**Calculated density of states near the Fermi level and defect formation energy of carbon vacancies**

We report the density of states near the Fermi level and defect formation energy of 8 carbon vacancies. Every value results from a calculation with PBE in VASP.

```
crystal  crystal structure                                                                defect  DOS within 0.4 eV of the Fermi level (states/eV per atom)  defect formation energy (eV)
Ta4C3                  R3m                             C vacancy (site 1 of 3), cell of 27 atoms                                                      0.413                          1.95
TiTa3C4              Pm-3m                            C vacancy (next to 6 Ta), cell of 31 atoms                                                      0.326                          0.43
TaC                 I4/mmm  C vacancy, −1.6% biaxial strain in the (001) plane, cell of 31 atoms                                                      0.320                          0.46
ZrTa2C3               Pmmm                             C vacancy (site 4 of 4), cell of 23 atoms                                                      0.268                          0.33
Hf3WC4                R-3m                            C vacancy (next to 6 Hf), cell of 31 atoms                                                      0.258                          1.61
LaB5C                 P4mm                                           C vacancy, cell of 55 atoms                                                      0.194                          0.44
In2CO                  R3m                                           C vacancy, cell of 27 atoms                                                      0.158                         -1.70
SiC                   Imm2                             C vacancy (site 3 of 3), cell of 29 atoms                                                      0.130                          0.03
```

The defect formation energy ranges from -1.70 eV for the C vacancy in In2CO to 1.95 eV for the C vacancy in Ta4C3. The defect formation energy and the density of states near the Fermi level follow a common trend: where the defect formation energy is higher, the density of states near the Fermi level is usually higher too. The trend does not hold for the C vacancy in Hf3WC4 and the C vacancy in TiTa3C4. Although the defect formation energy of the C vacancy in Hf3WC4 is higher (1.61 eV against 0.43 eV), its density of states near the Fermi level is lower (0.258 states/eV per atom against 0.326 states/eV per atom).